### Calculated electron affinity, band gap and ionisation energy for films that contain oxygen

Electron affinity, band gap and ionisation energy were calculated for 16 films that contain oxygen with PBE in GPAW and are collected below.

| crystal | crystal structure | film | electron affinity (eV) | band gap (eV) | ionisation energy (eV) |
|---|---|---|---|---|---|
| MgTaNbO6(100) | P4_2nm | 7.2 Å | 5.13 | 2.78 | 7.9 |
| Si5S8O2(110) | – | 10 Å, O at the surface | 4.38 | 3.10 | 7.5 |
| ZrTiO4(110) | Pmc2_1 | 10.8 Å | 4.18 | 3.10 | 7.3 |
| Ga2O3(100) | C2/m | 12.1 Å | 5.25 | 1.90 | 7.2 |
| CdSnO3(001) | C2/m | 21.6 Å | 6.29 | 0.86 | 7.2 |
| LaNbO4(001) | I4_1/a | 11.7 Å | 3.02 | 3.89 | 6.9 |
| ZnSnO3(0001) | R-3 | 19.1 Å | 5.28 | 1.60 | 6.9 |
| HfO2(101) | P4_2/nmc | 11.9 Å | 2.63 | 4.13 | 6.8 |
| ZrHfO4(001) | P2_1/c | 10.8 Å | 2.96 | 3.53 | 6.5 |
| Y2O3(0001) | P-3m1 | 17.7 Å | 2.11 | 4.18 | 6.3 |
| KSbO3(11-20) | R-3 | 5.5 Å | 3.68 | 2.39 | 6.1 |
| BaSrZr2O6(100) | I-42m | 8.8 Å | 2.15 | 3.57 | 5.7 |
| Mg5Zn2O7(110) | – | 10 Å, Zn at the surface | 4.50 | 1.15 | 5.6 |
| ZnCdO2(010) | Pmc2_1 | 18.2 Å | 5.17 | 0.34 | 5.5 |
| Cu3AgO2(0001) | R-3m | 12.5 Å | 4.49 | 0.83 | 5.3 |
| Ba2TaBiO6(010) | C2/m | 9.1 Å | 3.48 | 0.96 | 4.4 |

The largest band gap belongs to Y2O3(0001) (4.18 eV) and the smallest to ZnCdO2(010) (0.34 eV). Crystals with a larger electron affinity mostly have a smaller band gap. Counterexample: electron affinity of MgTaNbO6(100) is larger than that of Ba2TaBiO6(010) (5.13 eV, 3.48 eV), yet the band gap of MgTaNbO6(100) is larger (2.78 eV, 0.96 eV). Similar electron affinity, different band gap: MgTaNbO6(100) (5.13 eV, 2.78 eV) and ZnCdO2(010) (5.17 eV, 0.34 eV).